Computed minimum direct gap, mean nearest-neighbour distance and ionisation energy of films that contain lead

The following data cover 11 films that contain lead. For each, the table gives the minimum direct gap, mean nearest-neighbour distance and ionisation energy, calculated with PBE in Quantum ESPRESSO 7.5.

```
crystal	crystal structure	film	minimum direct gap (eV)	mean nearest-neighbour distance (Å)	ionisation energy (eV)
PbS(001)	rock salt	18.0 Å	1.15	2.7855	4.5
SiPb(11-20)	wurtzite	4.4 Å	0.47	2.6716	4.8
Pb4SeS3(10-10)	R-3m	4.9 Å	1.46	2.7766	4.8
SnPb4SeS4(100)	I4mm	4.3 Å	1.71	2.7419	4.8
SiPbC2(11-20)	R3m	3.4 Å	0.67	1.8843	4.9
SnPbO2(110)	Imma	3.9 Å	1.68	2.1450	4.9
ZrTiPb2O6(010)	Amm2	16.1 Å	2.56	2.0305	5.3
LiPbIO(010)	C2/m	8.1 Å	2.73	2.1450	5.4
CdPbSeS(11-20)	P3m1	8.1 Å	1.47	2.6472	5.4
Si5PbC6(10-10)	P31m	9.6 Å	1.90	1.8676	5.8
CsPbI3(010)	Pnma	4.9 Å	3.07	3.1908	6.0
```

The largest minimum direct gap in the table belongs to CsPbI3(010) (3.07 eV). The smallest minimum direct gap belongs to SiPb(11-20) (0.47 eV). Broadly, the minimum direct gap follows the ionisation energy: a higher ionisation energy mostly goes with a larger minimum direct gap. SiPbC2(11-20) and SnPb4SeS4(100) show an exception. The ionisation energy is higher for SiPbC2(11-20) (4.9 eV, against 4.8 eV for SnPb4SeS4(100)), yet the minimum direct gap of SiPbC2(11-20) is smaller: 0.67 eV against 1.71 eV. Comparing SiPb(11-20) with PbS(001) gives one more exception: SiPb(11-20) has a higher ionisation energy, 4.8 eV against 4.5 eV, yet a smaller minimum direct gap, 0.47 eV against 1.15 eV. The 3 crystals that contain silicon have a mean minimum direct gap of 1.01 eV. For the others the mean is 1.98 eV.